All entries in the table come from LDA calculations in Quantum ESPRESSO 7.5 and give the distance to the site's neighbours and maximum gap near the Fermi level of 16 point defects in crystals that contain indium.

| crystal | crystal structure | defect | mean distance to neighbours (Å) | max. gap near the Fermi level (eV) |
|---|---|---|---|---|
| GaIn2AsP2 | P3m1 | Zn-doped, cell of 24 atoms | 2.407 | 0.46 |
| Sc3InN4 | Cmmm | Sn-doped, cell of 32 atoms | 2.219 | 0.68 |
| Al7InN8 | P3m1 | 12.5% C | 1.969 | 1.65 |
| Sc2AlInN4 | P2/m | Mn-doped, −0.5% biaxial strain in the (001) plane, cell of 32 atoms | 2.062 | 0.69 |
| In2O3 | R-3c | 25% Li | 2.137 | 2.23 |
| Sc3AlIn2N6 | C2/m | 16.7% C | 2.232 | 1.10 |
| In2Ge2O7 | C2/m | 25% Si | 1.630 | 2.48 |
| AlIn3As3P | R3m | 8.33% Mg | 2.517 | 0.33 |
| Sc2Al2InN5 | R3m | Zn-doped, cell of 40 atoms | 2.165 | 1.14 |
| ZnAlInS4 | I-4 | Ge-doped, cell of 35 atoms | 2.395 | 1.47 |
| AlInO3 | R3c | Ge-doped, cell of 40 atoms | 2.067 | 2.31 |
| In2Si2O7 | C2/m | 14.3% N | 1.664 | 1.72 |
| In2SeS | P-6m2 | 25% Cd | 2.505 | 0.36 |
| ScIn3O6 | R3 | Zr-doped, cell of 40 atoms | 2.101 | 2.20 |
| Sc2AlInO6 | R3 | Ti-doped, cell of 40 atoms | 1.996 | 3.71 |
| Ga3InAs4 | P-43m | 25% Si | 2.425 | 0.22 |

Crystals with a larger distance to the site's neighbours tend to have a smaller maximum gap near the Fermi level. In2O3 with 25% Li runs against this trend: its distance to the site's neighbours is larger than that of Al7InN8 with 12.5% C (2.137 Å against 1.969 Å), yet its maximum gap near the Fermi level is larger (2.23 eV against 1.65 eV). Of all entries, AlIn3As3P with 8.33% Mg has the largest distance to the site's neighbours, at 2.517 Å, and In2Ge2O7 with 25% Si the smallest distance to the site's neighbours, at 1.630 Å.